Crystals of space group Pm compared by band gaps

For 12 crystals of space group Pm, the band gaps listed here come from calculations with SCAN, carried out in GPAW 26.7.0. These calculations started from structures already relaxed with rev-vdW-DF2. The mean atomic mass does not come from the calculations at all but simply from the composition in the formula.

```
crystal       band gap (eV)  mean atomic mass (u)
Ge4TeSe2S              0.57                    76
Ge2Sn2TeSe2S           0.32                    88
Mn2Ge2TeSe3            0.00                    77
Ge4S3O                 1.08                    50
Ge3SnSe2S2             0.90                    70
Ge3SnTeSe3             0.60                    88
WMo3Te6Se2             0.88                   116
SnPb3TeSe3             0.17                   138
WMo3Te6SeS             0.81                   112
Ge4Te2SeS              0.29                    82
Ge3SnTe2Se2            0.51                    94
WMo3Te6S2              0.77                   108
```

Comparing the band gap with the mean atomic mass reveals no obvious pattern among these crystals. The band gap spans a range from 0.00 eV for Mn2Ge2TeSe3 up to 1.08 eV for Ge4S3O.